Data set on antimony vacancies: outward shift of the neighbours, maximum gap near the Fermi level and maximum shift of a host atom

The table below lists the outward shift of the neighbours, maximum gap near the Fermi level and maximum shift of a host atom of 10 antimony vacancies, as calculated with rev-vdW-DF2 in VASP 6.6.1.

| crystal | crystal structure | defect | mean outward shift of neighbours (Å) | max. gap near the Fermi level (eV) | max. shift of a host atom (Å) |
|---|---|---|---|---|---|
| GeSb2Se4 | R3m | Sb vacancy (site 2 of 2), cell of 27 atoms | -0.01 | 0.3 | 0.388 |
| GeSb2Te2Se2 | R3m | Sb vacancy (next to 6 Se), cell of 27 atoms | 0.05 | 0.3 | 0.359 |
| BiSb3Te3Se3 | Cm | Sb vacancy (next to 4 Se and 2 Te), cell of 29 atoms | 0.08 | 0.2 | 0.478 |
| BiSbTe2Se | P2/m | Sb vacancy, cell of 29 atoms | 0.05 | 0.4 | 0.212 |
| GeSb4Te7 | P-3m1 | Sb vacancy (site 1 of 2), cell of 35 atoms | -0.07 | 0.3 | 0.167 |
| Ge2Sb2Te5 | P-3m1 | Sb vacancy, cell of 35 atoms | -0.04 | 0.5 | 0.260 |
| GeSb2S4 | R3m | Sb vacancy (site 1 of 2), cell of 27 atoms | 0.03 | 0.6 | 0.735 |
| GeBiSb3Te7 | P3m1 | Sb vacancy (site 1 of 3), cell of 35 atoms | -0.03 | 0.4 | 0.192 |
| Sb2Te3 | R-3m | Sb vacancy, cell of 34 atoms | -0.05 | 0.2 | 0.151 |
| Sb6Te7Se2 | C2/m | Sb vacancy (site 2 of 2), cell of 29 atoms | 0.01 | 0.2 | 0.240 |

The smallest maximum shift of a host atom was calculated for the Sb vacancy in Sb2Te3, 0.151 Å, whereas the Sb vacancy in GeSb2S4 reaches the largest maximum shift of a host atom in the set, 0.735 Å. In general, the outward shift of the neighbours is larger where the maximum shift of a host atom is larger. This does not hold for the Sb vacancy in GeSb2Se4 compared with the Sb vacancy in BiSbTe2Se. With a larger maximum shift of a host atom, 0.388 Å versus 0.212 Å, the Sb vacancy in GeSb2Se4 nonetheless has a smaller outward shift of the neighbours, -0.01 Å versus 0.05 Å.